Band gap, effective hole mass, mean nearest-neighbour distance and density of crystals that contain nitrogen

Listed are 6 crystals that contain nitrogen with their band gap, effective hole mass, mean nearest-neighbour distance and density, all computed at the vdW-DF3-opt2 level in Quantum ESPRESSO 7.5.

| crystal | band gap (eV) | hole mass (mₑ) | mean nearest-neighbour distance (Å) | density (g/cm³) |
|---|---|---|---|---|
| H4CN2O (P2_12_12) | 5.092 | 2.871 | 1.09 | 1.51 |
| Si5SnN8 (I-4) | 3.111 | 1.343 | 1.76 | 4.17 |
| Sc2AlB3N6 (P31m) | 2.397 | 1.364 | 1.68 | 3.40 |
| H4C9N2O (C2/m) | 1.329 | 1.814 | 1.21 | 1.73 |
| Al4PN3 (Pm-3m) | 0.595 | 0.426 | 2.19 | 3.56 |
| Al3B3SbP2N3 (P31m) | 0.573 | 0.443 | 1.80 | 3.77 |

Without exception, the order of effective hole mass runs opposite to that of mean nearest-neighbour distance. The mean nearest-neighbour distance ranges from 1.09 Å for H4CN2O to 2.19 Å for Al4PN3.

Not all of these crystals need be makeable. Calculations of this kind do not decide that, and some exist only on paper.